Results for point defects in crystals that contain arsenic: maximum gap near the Fermi level and outward shift of the neighbours

For 14 point defects in crystals that contain arsenic, the maximum gap near the Fermi level and outward shift of the neighbours were calculated with PBEsol in GPAW 26.7.0. The results are given in the following table.

| crystal | crystal structure | defect | max. gap near the Fermi level (eV) | mean outward shift of neighbours (Å) |
|---|---|---|---|---|
| Cs2SiAsP | Ima2 | P-on-As antisite, cell of 30 atoms | 1.127 | -0.022 |
| AlGa2As3 | Cmc2_1 | Ga vacancy (site 1 of 2), cell of 23 atoms | 0.645 | -0.209 |
| Cu6Hg3As4S12 | R3 | Hg-on-As antisite (site 2 of 2), cell of 25 atoms | 0.284 | 0.310 |
| Na3As | P6_3/mmc | Na-on-As antisite, cell of 24 atoms | 0.762 | 0.152 |
| B3SbAs2 | P3m1 | As vacancy (site 1 of 2), cell of 23 atoms | 0.576 | 0.725 |
| GaAlAs2 | Cm | Al-on-Ga antisite (site 1 of 2), cell of 32 atoms | 0.966 | -0.006 |
| AlAs | wurtzite | As vacancy, cell of 35 atoms | 0.646 | -0.282 |
| AsP | – | P vacancy (site 2 of 3), sheet, cell of 35 atoms | 0.544 | -0.414 |
| AlGa4As5 | I-4 | Al vacancy, cell of 39 atoms | 0.573 | -0.313 |
| AlGaInAs3 | Cm | Al vacancy (site 2 of 2), cell of 23 atoms | 0.229 | -0.259 |
| Al5As4P | I-4 | As-on-Al antisite (next to 3 As and 1 P), cell of 30 atoms | 0.731 | 0.131 |
| AlGa5As6 | P3m1 | Al-on-Ga antisite (site 3 of 5), cell of 36 atoms | 0.594 | -0.004 |
| Al6SbAs4P | C222 | Al vacancy (next to 4 As), cell of 23 atoms | 0.811 | -0.111 |
| Al2AsP | R3m | P-on-Al antisite (next to 1 As and 3 P), cell of 28 atoms | 0.690 | 0.041 |

- Within this set of crystals, the outward shift of the neighbours shows no evident dependence on the maximum gap near the Fermi level.
- For the 9 crystals in the table that contain aluminium, the mean outward shift of the neighbours amounts to -0.112 Å. The remaining crystals average 0.150 Å.
- Of the crystals in the table, the As vacancy in B3SbAs2 has the largest outward shift of the neighbours, at 0.725 Å, and the P vacancy in AsP has the smallest, at -0.414 Å.